Calculated density and volume per atom of crystals of space group Pm

I've put the density and volume per atom of 17 crystals of space group Pm into the table below. The figures come from PBEsol calculations run in VASP. I worked out the mean atomic mass from each formula, so it isn't a product of the calculations.

```
crystal      density (g/cm³)  volume per atom (Å³)  mean atomic mass (u)
Al2GaBN4               4.173                  9.48                 23.82
Si2SnN4                4.495                 12.19                 32.99
In3P2N                 5.388                 21.60                 70.07
ZnCd3TeSe2S            5.497                 27.19                 90.03
Zn2Cd2Te3S             5.591                 28.60                 96.30
ZrTiSiGe               6.025                 16.52                 59.95
Cd6HgPbSe8             6.036                 29.47                107.13
BaTiO3                 6.044                 12.81                 46.64
HfV2NiSi4              6.910                 13.56                 56.43
TiPd3Si3Ge             7.319                 14.86                 65.50
Cd3Ni4Si3              7.525                 14.48                 65.63
CoNiPd2Ge4             8.976                 14.36                 77.62
Ni2PdRuGe4             8.997                 14.20                 76.92
CoNi3Cu2Sn2            9.752                 12.76                 74.94
Zr4GeBi7              10.523                 24.99                158.37
GaInAg7Au             10.949                 17.24                113.66
Pd2Pt6Si7Ge           11.456                 14.97                103.28
```

In most cases a higher mean atomic mass goes with a larger volume per atom, although there are exceptions. Ni2PdRuGe4 has a higher mean atomic mass than ZrTiSiGe (76.92 u against 59.95 u), but its volume per atom, 14.20 Å³, is smaller than that of ZrTiSiGe, 16.52 Å³. Averaged over the 4 crystals that contain cadmium, the volume per atom is 24.94 Å³. For the others it is 15.35 Å³. Cd6HgPbSe8 has the largest volume per atom in the table, at 29.47 Å³, and Al2GaBN4 the smallest, at 9.48 Å³.